Calculations with PBE+D3 in CP2K gave the electron affinity, ionisation energy and minimum direct gap listed here. The table holds 8 films that contain tellurium. Geometry: relaxed with PBEsol before the calculations shown here.

| crystal | crystal structure | film | electron affinity (eV) | ionisation energy (eV) | minimum direct gap (eV) |
|---|---|---|---|---|---|
| ZnHg2Te2S(010) | Imm2 | 6.6 Å | 4.0 | 4.629 | 0.60 |
| CdHgTeSe(11-20) | R3m | 4.5 Å | 3.6 | 5.242 | 1.65 |
| HgTe(100) | zinc blende | 9.2 Å | 3.9 | 4.851 | 0.91 |
| Mg2Zn2TeSe3(11-20) | – | 8 Å, Te at the surface | 3.6 | 5.806 | 2.21 |
| Zn2Cd2TeSe3(010) | Cm | 10.5 Å | 4.0 | 5.453 | 1.48 |
| Hg6Te5Se(010) | Cm | 6.8 Å | 4.1 | 4.850 | 0.78 |
| Cd2TeSe(11-20) | R3m | 6.7 Å | 3.9 | 5.387 | 1.52 |
| Zn3Cd2Te2S3(11-20) | R3m | 6.1 Å | 3.7 | 5.569 | 1.92 |

Compare minimum direct gap and ionisation energy. In most cases, the crystal with the larger minimum direct gap also has the higher ionisation energy. CdHgTeSe(11-20) and Zn2Cd2TeSe3(010) are one exception. The minimum direct gap of CdHgTeSe(11-20) is larger (1.65 eV against 1.48 eV). But its ionisation energy is lower (5.242 eV against 5.453 eV).

Split the table in two. The 4 crystals that contain mercury have a mean ionisation energy of 4.893 eV. The rest have a mean of 5.554 eV. Mg2Zn2TeSe3(11-20) has the highest ionisation energy, at 5.806 eV. ZnHg2Te2S(010) has the lowest, at 4.629 eV.